Calculated elastic constant C33, minimum optical phonon frequency and shear modulus of crystals of three elements

Calculations were carried out with SevenNet at the SevenNet-l3i5 level for 10 crystals of three elements. The elastic constant C33, minimum optical phonon frequency and shear modulus obtained are listed below. Unlike the other quantities, the mean atomic mass follows from the composition alone and was not obtained from the calculations.

| crystal | structure | mean atomic mass (u) | C33 (GPa) | min. optical phonon at Γ (cm⁻¹) | shear modulus (GPa) |
|---|---|---|---|---|---|
| Ga3Te2S | P-3m1 | 82.7 | 55.7 | 53.27 | 15 |
| Al4CuRh | I422 | 45.7 | 174.7 | 115.70 | 22 |
| BaSc4Si3 | P4/mmm | 50.2 | 94.6 | 65.77 | 27 |
| Y2AuO4 | I4/mmm | 62.7 | 181.5 | -202.57 | 35 |
| AlNi4Si | P-6m2 | 48.3 | 294.5 | 53.54 | 41 |
| Zr4SiO10 | R-3m | 36.9 | 318.7 | -425.61 | 54 |
| ZrTiO2 | P-6 | 42.8 | 381.1 | 119.37 | 84 |
| ZrCrN2 | P4/mmm | 42.8 | 427.3 | -182.00 | 87 |
| TaMoC2 | P-6m2 | 75.2 | 643.8 | 145.61 | 154 |
| Hf4TiC5 | R-3m | 82.2 | 437.5 | 78.00 | 175 |

A tendency is observed for the elastic constant C33 to be higher where the shear modulus is higher. Not every pair fits. For BaSc4Si3 the shear modulus is 27 GPa and the elastic constant C33 is 94.6 GPa. For Al4CuRh they are 22 GPa and 174.7 GPa. The elastic constant C33 of BaSc4Si3 is lower, although its shear modulus is higher. Of all entries, TaMoC2 has the highest elastic constant C33 and Ga3Te2S the lowest, with 643.8 GPa and 55.7 GPa respectively.

In the table, imaginary phonon frequencies are given as negative values. Where such values occur, the structure is not stable in this form.